## Lattice parameter a and density of crystals of the CsCl type

The following table collects calculated lattice parameter a and density for 9 crystals of the CsCl type. We obtain them with MACE-MPA-0 in MACE 0.3.16. The mean atomic mass in the table follows from the formula rather than from the calculations.

| crystal | a (Å) | mean atomic mass (u) | density (g/cm³) |
|---|---|---|---|
| EuMg | 4.0253 | 88 | 4.49 |
| MgCd | 3.4998 | 68 | 5.30 |
| GaSb | 3.5838 | 96 | 6.91 |
| LaAg | 3.8320 | 123 | 7.28 |
| HgTe | 3.8210 | 164 | 9.77 |
| ZrOs | 3.2895 | 141 | 13.13 |
| TiOs | 3.0911 | 119 | 13.39 |
| HfOs | 3.2544 | 184 | 17.76 |
| TaPt | 3.2444 | 188 | 18.28 |

As a rule, the density is lower where the lattice parameter a is larger. Compare LaAg with MgCd: the lattice parameter a is 3.8320 Å for LaAg and 3.4998 Å for MgCd, while the density is 7.28 g/cm³ and 5.30 g/cm³. So the crystal with the larger lattice parameter a here has the higher density.